### Crystals of three elements: minimum optical phonon frequency, transverse speed of sound, density and volume per atom

The table below lists the minimum optical phonon frequency, transverse speed of sound, density and volume per atom of 7 crystals of three elements, all calculated with EAM in LAMMPS 22 Jul 2025.

| crystal | structure | min. optical phonon at Γ (cm⁻¹) | transverse speed of sound (km/s) | density (g/cm³) | volume per atom (Å³) |
|---|---|---|---|---|---|
| Al3Cu2Pt | Fmm2 | 64 | 1.54 | 7.58 | 14.716 |
| CoCuAg2 | P2/m | 62 | 2.11 | 9.62 | 14.596 |
| FeNi4Pd2 | C2/m | 90 | 2.17 | 9.74 | 12.266 |
| TaCoCu | Imma | 62 | 2.28 | 12.76 | 13.163 |
| FeCoPd | P3m1 | 87 | 2.34 | 9.64 | 12.695 |
| Fe2Ni5Pd | Pmmm | 125 | 2.53 | 9.11 | 11.661 |
| CuPtMo6 | Pm-3 | 105 | 3.01 | 11.01 | 15.729 |

The transverse speed of sound is highest for CuPtMo6, at 3.01 km/s, and lowest for Al3Cu2Pt, at 1.54 km/s. On the whole, a higher transverse speed of sound goes along with a higher minimum optical phonon frequency in this set. This does not hold for TaCoCu and Al3Cu2Pt: the transverse speed of sound of TaCoCu is higher (2.28 km/s compared with 1.54 km/s), but its minimum optical phonon frequency is lower, 62 cm⁻¹ against 64 cm⁻¹.